**Calculated volume per atom, minimum direct gap and elastic constant C33 of crystals of space group R-3m**

The volume per atom, minimum direct gap and elastic constant C33 given here for 13 crystals of space group R-3m are results of LDA calculations run in VASP 6.6.1.

| crystal | volume per atom (Å³) | minimum direct gap (eV) | C33 (GPa) |
|---|---|---|---|
| Li5Br2Cl3 | 16.70 | 5.2 | 71.0 |
| Cs2ICl | 44.55 | 3.8 | 19.4 |
| SrMgO2 | 12.54 | 3.7 | 260.6 |
| NaTlF4 | 12.80 | 3.1 | 92.0 |
| NaYS2 | 21.27 | 2.9 | 74.1 |
| ScInN2 | 11.59 | 2.7 | 376.2 |
| NaYSe2 | 24.00 | 2.6 | 63.2 |
| AgBiF4 | 14.53 | 2.2 | 91.3 |
| NaRhO2 | 10.31 | 1.4 | 175.1 |
| Y3GaN4 | 12.76 | 1.2 | 346.5 |
| Y3AlN4 | 12.55 | 1.0 | 378.8 |
| InP | 24.85 | 0.6 | 151.8 |
| Si3Ge | 20.33 | 0.3 | 186.9 |

The highest elastic constant C33 in the table belongs to Y3AlN4, at 378.8 GPa, and the lowest to Cs2ICl, at 19.4 GPa. Crystals with a larger volume per atom tend to have a lower elastic constant C33. The tendency does not hold for InP and Li5Br2Cl3. Although InP has a larger volume per atom, 24.85 Å³ against 16.70 Å³, its elastic constant C33 of 151.8 GPa is higher than the 71.0 GPa of Li5Br2Cl3.